Crystals of three elements: volume per atom, density and minimum direct gap

The volume per atom, density and minimum direct gap shown for the following 13 crystals of three elements were obtained by calculation, with PBE+D4 as the method and CP2K as the code.

```json
[
  {"crystal": "Cd3HgTe4 (Pm)", "volume per atom (Å³)": 35.3, "density (g/cm³)": 6.16, "minimum direct gap (eV)": 0.348},
  {"crystal": "In2TeSe (Cm)", "volume per atom (Å³)": 32.6, "density (g/cm³)": 5.56, "minimum direct gap (eV)": 0.196},
  {"crystal": "Cd3HgS4 (Pm)", "volume per atom (Å³)": 25.8, "density (g/cm³)": 5.37, "minimum direct gap (eV)": 0.648},
  {"crystal": "Cd6Se5S (P3m1)", "volume per atom (Å³)": 28.5, "density (g/cm³)": 5.36, "minimum direct gap (eV)": 0.607},
  {"crystal": "CsAgO (I4/mmm)", "volume per atom (Å³)": 27.6, "density (g/cm³)": 5.14, "minimum direct gap (eV)": 1.503},
  {"crystal": "Al3Ga2Sb5 (I-4m2)", "volume per atom (Å³)": 29.0, "density (g/cm³)": 4.75, "minimum direct gap (eV)": 0.672},
  {"crystal": "CdZnS2 (P-4m2)", "volume per atom (Å³)": 22.4, "density (g/cm³)": 4.49, "minimum direct gap (eV)": 1.399},
  {"crystal": "Al2GaAs3 (Imm2)", "volume per atom (Å³)": 22.9, "density (g/cm³)": 4.21, "minimum direct gap (eV)": 1.428},
  {"crystal": "NaIO4 (I4_1/a)", "volume per atom (Å³)": 14.6, "density (g/cm³)": 4.06, "minimum direct gap (eV)": 1.659},
  {"crystal": "BaLiCl3 (cubic perovskite)", "volume per atom (Å³)": 22.9, "density (g/cm³)": 3.64, "minimum direct gap (eV)": 4.342},
  {"crystal": "Al2SiO5 (Pnma)", "volume per atom (Å³)": 10.5, "density (g/cm³)": 3.21, "minimum direct gap (eV)": 5.313},
  {"crystal": "Al3Ga2P5 (I-4m2)", "volume per atom (Å³)": 20.2, "density (g/cm³)": 3.09, "minimum direct gap (eV)": 1.632},
  {"crystal": "Li4HN (I4_1/a)", "volume per atom (Å³)": 9.6, "density (g/cm³)": 1.23, "minimum direct gap (eV)": 2.388}
]
```

As a rule, the density is higher where the volume per atom is larger, though the trend is not strict. One exception is Al3Ga2Sb5. Its volume per atom of 29.0 Å³ is larger than the 25.8 Å³ of Cd3HgS4, but its density, 4.75 g/cm³, is lower than that of Cd3HgS4, 5.37 g/cm³. Density equals mean atomic mass over volume per atom. When these are given in u and Å³, the factor 1.6605 converts the result to g/cm³. Among these crystals, Cd3HgTe4 has the highest density (6.16 g/cm³) and Li4HN the lowest (1.23 g/cm³). Taking only the 4 crystals that contain cadmium, the density averages 5.35 g/cm³. The remaining crystals average 3.88 g/cm³.